## Calculated lattice parameter c and shear modulus of crystals with the rutile structure that contain fluorine

Calculated lattice parameter c and shear modulus are given below for 6 crystals with the rutile structure that contain fluorine. All values were obtained with PBEsol using GPAW.

| crystal | c (Å) | shear modulus (GPa) |
|---|---|---|
| MgF2 | 3.064 | 51 |
| NiF2 | 3.043 | 40 |
| ZnF2 | 3.129 | 36 |
| MnF2 | 3.294 | 27 |
| CoF2 | 3.166 | 22 |
| CdF2 | 3.499 | 19 |

Crystals with a larger lattice parameter c generally have a lower shear modulus, though not without exception. MgF2 and NiF2 run against this trend. The lattice parameter c of MgF2 is larger (3.064 Å versus 3.043 Å), while its shear modulus is higher (51 GPa versus 40 GPa). The shear modulus is highest for MgF2, at 51 GPa, and lowest for CdF2, at 19 GPa.